For 10 titanium vacancies, the defect formation energy, outward shift of the neighbours and maximum shift of a host atom were calculated with PET-OMat-S using UPET 0.3.1, and the results are given below.

```
crystal     crystal structure                                                                 defect  defect formation energy (eV)  mean outward shift of neighbours (Å)  max. shift of a host atom (Å)
Ti2PdIrSi4                 Pm                             Ti vacancy (site 2 of 2), cell of 31 atoms                          1.32                                 −0.10                          0.203
Ti6AgAu                 Fm-3m                                           Ti vacancy, cell of 31 atoms                          1.80                                 −0.05                          0.115
Ti8C5                    R-3m                             Ti vacancy (3-fold site), cell of 25 atoms                          2.74                                  0.09                          0.088
ZrTiN2                   R-3m                                           Ti vacancy, cell of 27 atoms                          3.06                                  0.12                          0.121
TiN                    I4/mmm  Ti vacancy, +3.6% biaxial strain in the (001) plane, cell of 31 atoms                          3.55                                  0.06                          0.088
TiTaC2                   R-3m                                           Ti vacancy, cell of 31 atoms                          6.76                                  0.06                          0.063
TiZn2O4                P4_322                                           Ti vacancy, cell of 27 atoms                         13.11                                  0.27                          0.417
BaSrTi2O6                 R3m                             Ti vacancy (site 2 of 2), cell of 29 atoms                         13.63                                  0.23                          0.476
Ba2SrTi3O9               Amm2                             Ti vacancy (site 1 of 2), cell of 29 atoms                         14.07                                  0.20                          0.398
HfTi3O8                 P-4m2                             Ti vacancy (site 2 of 2), cell of 47 atoms                         14.65                                  0.20                          0.406
```

The outward shift of the neighbours and the defect formation energy largely increase together: the higher the defect formation energy, the larger the outward shift of the neighbours in most cases. One deviation is found for the Ti vacancy in HfTi3O8 and the Ti vacancy in TiZn2O4. The defect formation energy is 14.65 eV for the Ti vacancy in HfTi3O8 and 13.11 eV for the Ti vacancy in TiZn2O4, while the outward shift of the neighbours is 0.20 Å and 0.27 Å, so the outward shift of the neighbours of the Ti vacancy in HfTi3O8 is smaller despite its higher defect formation energy. Likewise, a higher defect formation energy is obtained for the Ti vacancy in TiTaC2 than for the Ti vacancy in ZrTiN2 (6.76 eV against 3.06 eV), while the outward shift of the neighbours of the Ti vacancy in TiTaC2, at 0.06 Å, is smaller than the 0.12 Å computed for the Ti vacancy in ZrTiN2. Averaged over the 4 crystals that contain oxygen, the outward shift of the neighbours is 0.23 Å. For the other crystals the average is 0.03 Å. The outward shift of the neighbours ranges from −0.10 Å for the Ti vacancy in Ti2PdIrSi4 to 0.27 Å for the Ti vacancy in TiZn2O4. All defects are treated as neutral. Their energies refer to atoms exchanged with the pure elements.